## Computed surface energy, electron affinity, minimum direct gap and mean nearest-neighbour distance across films with (110) faces

Here are 8 films with (110) faces with their surface energy, electron affinity, minimum direct gap and mean nearest-neighbour distance, all calculated with PBEsol in Quantum ESPRESSO 7.5.

\begin{tabular}{lrrrrrr}
\hline
crystal & crystal structure & film & surface energy (J/m²) & electron affinity (eV) & minimum direct gap (eV) & mean nearest-neighbour distance (Å) \\
\hline
Hg2SeS(110) & Pmc2\_1 & 3.7 Å & 0.2 & 4.5 & 0.860 & 2.4958 \\
GaAlN2(110) & P4/mmm & 14.5 Å & 1.2 & 3.7 & 1.416 & 2.0538 \\
Al2AsP(110) & Pmn2\_1 & 6.8 Å & 0.8 & 4.0 & 1.734 & 2.3386 \\
ZnCd2Te3(110) & Cmc2\_1 & 4.4 Å & 0.2 & 3.2 & 2.450 & 2.6307 \\
BN(110) & zinc blende & 10.2 Å & 3.2 & 4.3 & 2.951 & 1.5230 \\
ZnBeO2(110) & I-42d & 6.0 Å & 1.2 & 3.6 & 2.997 & 1.6616 \\
Li2SiO3(110) & Cmc2\_1 & 14.0 Å & 1.0 & 1.5 & 4.446 & 1.7081 \\
LiCl(110) & rock salt & 14.3 Å & 0.4 & 1.5 & 5.200 & 2.4371 \\
\hline
\end{tabular}

As a rule, though not a strict one, a crystal with a larger electron affinity has a smaller minimum direct gap. Compare BN(110) with GaAlN2(110). The electron affinity is 4.3 eV for BN(110) and 3.7 eV for GaAlN2(110). The minimum direct gap is 2.951 eV and 1.416 eV. So BN(110) has the larger electron affinity and yet the larger minimum direct gap.